Listed below are the elastic constant C33, Poisson's ratio and Young's modulus of 9 crystals that contain nitrogen. The values were calculated with UPET 0.3.1 at the PET-OMAD-S level. Mean atomic masses were obtained from the formulae rather than from the calculations.

```
crystal            C33 (GPa)  Poisson's ratio  Young's modulus (GPa)  mean atomic mass (u)
HgSnAsN (P3m1)        126.09             0.32                   70.6                   102
Ga3AsPN (P3m1)        191.96             0.29                  109.7                    55
Ni2NF (P-4m2)         348.02             0.35                  123.5                    38
AlIn4N5 (R3m)         270.50             0.33                  146.1                    56
Zr3HfAlN3 (P-6m2)     291.04             0.24                  275.7                    65
TiMo2N (P4/nmm)       474.30             0.31                  294.3                    63
Ti2TaNbN4 (R3m)       409.83             0.28                  368.3                    53
TaVN2 (P-6)           640.13             0.26                  413.5                    65
VWN2 (P-6m2)          684.96             0.26                  486.3                    66
```

As a general tendency, crystals whose elastic constant C33 is higher also have a higher Young's modulus. An exception is provided by Ni2NF and AlIn4N5: Ni2NF has the higher elastic constant C33 (348.02 GPa against 270.50 GPa), yet its Young's modulus is lower (123.5 GPa against 146.1 GPa). The upper end of the Young's modulus range is occupied by VWN2 (486.3 GPa) and the lower end by HgSnAsN (70.6 GPa).